Here we have 6 crystals of space group P3m1, and for each one the table lists the Young's modulus, elastic constant C13, density and elastic constant C12, which we calculated with WC in SIESTA.

```
crystal   Young's modulus (GPa)  C13 (GPa)  density (g/cm³)  C12 (GPa)
CsKHfF6                      28      18.63             4.97      23.36
CsHfTlF6                     27      23.91             6.66      31.93
Al2SbAs                      82      30.28             3.94      40.87
Ga2AsP                      116      33.27             4.68      47.64
Zn2TeSe                      62      41.50             5.57      50.32
Zn3CdS4                      71      58.53             4.44      65.62
```

If you sort by density, the Young's modulus mostly goes down, so a higher density tends to come with a lower Young's modulus. Not every crystal fits, though. Ga2AsP has a density of 4.68 g/cm³ against 3.94 g/cm³ for Al2SbAs, but its Young's modulus, at 116 GPa, is higher than the 82 GPa of Al2SbAs. The density spans from 3.94 g/cm³ for Al2SbAs up to 6.66 g/cm³ for CsHfTlF6.